### Computed transverse speed of sound, volume per atom and shear modulus of some crystals of two elements

Using MACE, the transverse speed of sound, volume per atom and shear modulus of 19 crystals of two elements were calculated with MACE-MPA-0. The results are set out in the table below.

```
crystal   structure  transverse speed of sound (km/s)  volume per atom (Å³)  shear modulus (GPa)
Si3Sb4        Fd-3m                              1.60                26.709                12.92
Re3Mo          Pmm2                              1.60                15.374                45.33
CaIn3    Cu3Au type                              1.73                26.455                18.09
Cu3Sn      P6_3/mmc                              1.95                14.501                33.85
RuGe2          Cmce                              2.08                16.659                35.51
YIn3     Cu3Au type                              2.11                25.125                31.88
YZr3     Cu3Au type                              2.31                25.050                32.17
AlW2           Fmmm                              2.43                15.448                83.17
CrN          I4/mmm                              2.45                 8.653                37.95
Ni3Pd2         C2/m                              2.50                12.838                62.92
FeCo6          R-3m                              2.84                11.105                70.39
Co3Pd          Imm2                              2.98                12.185                85.42
CoMo7          Cmmm                              3.02                15.162                91.06
Ni3Pd    Cu3Au type                              3.03                12.126                88.56
Ni3Ge    Cu3Au type                              3.05                11.435                84.00
Al2Co     CdI2 type                              3.22                13.520                47.97
TiAl      NiAs type                              3.69                16.448                51.46
NbGe2          Fddd                              3.72                16.398               111.10
RuSi          P2_13                              3.77                13.160               115.62
```

With a transverse speed of sound of 2.43 km/s, AlW2 is very close to CrN, at 2.45 km/s. The shear modulus is another matter: 83.17 GPa for AlW2, 37.95 GPa for CrN. There is a tendency for transverse speed of sound and shear modulus to go together: a higher transverse speed of sound generally comes with a higher shear modulus. An exception is TiAl: its transverse speed of sound is higher than that of Co3Pd (3.69 km/s against 2.98 km/s), yet its shear modulus is lower (51.46 GPa against 85.42 GPa). A similar departure is seen with YIn3 and Re3Mo. The transverse speed of sound of YIn3 is higher than that of Re3Mo, 2.11 km/s against 1.60 km/s, but its shear modulus, 31.88 GPa, is lower than that of Re3Mo, which is 45.33 GPa.